## Crystals of space group R3m that contain nitrogen: elastic constant C12 and Debye temperature

For 7 crystals of space group R3m that contain nitrogen, the elastic constant C12 and Debye temperature were calculated in UPET at the PET-OMat-S level and are listed in the table.

| crystal | C12 (GPa) | elastic Debye temperature (K) |
|---|---|---|
| Al2In2AsN5 | 110.3 | 430.62 |
| Sc2Ga2InN5 | 139.1 | 537.54 |
| Al5B2N7 | 190.5 | 880.40 |
| YSc3AlN5 | 119.4 | 759.88 |
| ScAlGa2N4 | 127.3 | 737.52 |
| ZrHf6C4N3 | 127.6 | 522.20 |
| ZrHf2N2 | 96.8 | 421.85 |

Sorting by elastic constant C12 roughly sorts by Debye temperature too: a higher elastic constant C12 mostly goes with a higher Debye temperature. An exception appears with Sc2Ga2InN5, whose elastic constant C12 of 139.1 GPa exceeds that of YSc3AlN5 (119.4 GPa). Its Debye temperature, 537.54 K, is nevertheless lower than that of YSc3AlN5, 759.88 K.